For 16 crystals of three elements, the table gives the Poisson's ratio, Debye temperature, longitudinal speed of sound and Young's modulus. These are calculated values, obtained with PET-OMAD-S in UPET.

| crystal | Poisson's ratio | elastic Debye temperature (K) | longitudinal speed of sound (km/s) | Young's modulus (GPa) |
|---|---|---|---|---|
| RbTcO4 (I4_1/a) | 0.312 | 189.4 | 2.884 | 21.9 |
| KMgSb (P4/nmm) | 0.240 | 219.8 | 3.580 | 35.9 |
| ZnIn2S4 (I-4) | 0.279 | 240.1 | 3.739 | 47.0 |
| CsCaH3 (cubic perovskite) | 0.144 | 327.5 | 4.126 | 50.6 |
| ZnCd3S4 (P-43m) | 0.350 | 247.9 | 4.404 | 57.2 |
| Al3InSb4 (P-43m) | 0.270 | 252.6 | 4.235 | 67.1 |
| SrGa3Pt (I4mm) | 0.328 | 229.9 | 3.696 | 75.7 |
| Cd2PdPt (C2/m) | 0.351 | 244.9 | 3.914 | 123.3 |
| ScGaN2 (Cm) | 0.331 | 500.7 | 6.903 | 153.4 |
| TiTaSi2 (P-6m2) | 0.305 | 409.1 | 5.744 | 188.8 |
| TaSi2C3 (I-4m2) | 0.326 | 521.5 | 6.957 | 216.3 |
| HfWO4 (Pc) | 0.337 | 430.6 | 5.739 | 237.2 |
| TaNbC2 (R-3m) | 0.287 | 533.5 | 6.540 | 369.7 |
| Hf4C3O (Cmmm) | 0.231 | 485.7 | 5.708 | 370.2 |
| HfTiN2 (C2/m) | 0.261 | 583.6 | 6.770 | 379.1 |
| HfTa3B8 (P6/mmm) | 0.206 | 623.2 | 6.520 | 462.4 |

Of all the crystals listed, HfTa3B8 has the highest Young's modulus (462.4 GPa) and RbTcO4 the lowest (21.9 GPa). There is a tendency for the Debye temperature and the Young's modulus to rise together, so a higher Debye temperature usually comes with a higher Young's modulus. The trend does not hold for CsCaH3 and SrGa3Pt. With 327.5 K against 229.9 K, CsCaH3 has the higher Debye temperature, and still its Young's modulus, at 50.6 GPa, is lower than that of SrGa3Pt, at 75.7 GPa. Averaged over the 4 crystals that contain hafnium, the Young's modulus is 362.2 GPa. For the rest of the table it is 117.2 GPa.